## Films with (100) faces: minimum direct gap and mean nearest-neighbour distance

Using the unnamed code with PBEsol, we calculated the minimum direct gap and mean nearest-neighbour distance of 11 films with (100) faces. The table summarises these values.

| crystal | crystal structure | film | minimum direct gap (eV) | mean nearest-neighbour distance (Å) |
|---|---|---|---|---|
| KAg2AsO4(100) | I-42m | 11.8 Å | 0.454 | 1.967 |
| AlGa4Bi5(100) | Imm2 | 9.0 Å | 0.281 | 2.734 |
| KAuS(100) | Cmcm | 9.4 Å | 1.931 | 2.586 |
| GaInSb2(100) | Pmn2_1 | 6.7 Å | 0.288 | 2.691 |
| Ag2S(100) | P4_32_12 | 4.5 Å | 0.493 | 2.457 |
| ZrHfO4(100) | Pmmn | 5.4 Å | 2.560 | 2.062 |
| KLaTiO4(100) | P4/nmm | 7.6 Å | 3.012 | 2.085 |
| Mg2InCuS4(100) | I-42m | 5.6 Å | 1.343 | 2.378 |
| Sr2TiO4(100) | I4/mmm | 5.8 Å | 2.242 | 2.081 |
| SiO2(100) | P4_32_12 | 7.5 Å | 5.651 | 1.622 |
| Mg2AlAgS4(100) | I-42m | 5.7 Å | 1.824 | 2.264 |

SiO2(100) has the largest minimum direct gap of the table, 5.651 eV. At the other end is AlGa4Bi5(100), with 0.281 eV. There is a general tendency for the minimum direct gap to be smaller in crystals whose mean nearest-neighbour distance is larger.

An exception appears with KAuS(100) and KAg2AsO4(100). The minimum direct gap of KAuS(100) is larger (1.931 eV, against 0.454 eV for KAg2AsO4(100)), even though KAuS(100) has the larger mean nearest-neighbour distance (2.586 Å, against 1.967 Å). Averaged over the 5 crystals that contain oxygen, the minimum direct gap is 2.784 eV, compared with 1.027 eV for the remaining crystals.